Minimum direct gap and electron affinity across films that contain bismuth

The table we put together listed the minimum direct gap and electron affinity of 13 films that contain bismuth, all calculated with HSE06 in VASP 6.6.1. We did not relax the structures in these runs. That had been done beforehand with PBEsol.

```
crystal              crystal structure                     film  minimum direct gap (eV)  electron affinity (eV)
Li3Bi(0001)                   P6_3/mmc                    8.5 Å                      1.4                   1.883
La2Zn2BiSbO2(100)                    –   8 Å, Bi at the surface                      0.9                   2.198
Sr2Zn2BiAsF2(100)                    –   8 Å, Bi at the surface                      0.7                   2.365
SrMg2Bi2(11-20)                  P-3m1                    9.6 Å                      1.2                   3.126
Na6BiSb(11-20)                   P-6m2                   13.4 Å                      0.5                   3.308
Ga2BiSb(110)                         –   9 Å, Bi at the surface                      1.4                   3.436
Al3InBi3As(010)                     Cm                    8.9 Å                      1.4                   3.725
Bi4Te3S3(010)                       Cm                    8.4 Å                      1.6                   3.811
KMg3Tl2Bi3(100)                      –   7 Å, Tl at the surface                      0.6                   4.042
Mg5Si5Bi2As8(11-20)                  –  10 Å, Bi at the surface                      0.7                   4.044
BiAsO4(001)                     I4_1/a                    5.8 Å                      4.3                   4.149
TaBiTe4(100)                    Pmn2_1                    7.7 Å                      1.1                   4.170
BiSb(11-20)                        R3m                    8.9 Å                      0.6                   4.199
```

Of all the crystals, BiAsO4(001) had the largest minimum direct gap, 4.3 eV, and Na6BiSb(11-20) had the smallest minimum direct gap, 0.5 eV. The electron affinities and minimum direct gaps in the table did not line up in any clear way. BiAsO4(001) had an electron affinity of 4.149 eV and BiSb(11-20) one of 4.199 eV, nearly equal, yet the minimum direct gap of BiAsO4(001) was 4.3 eV and that of BiSb(11-20) was 0.6 eV.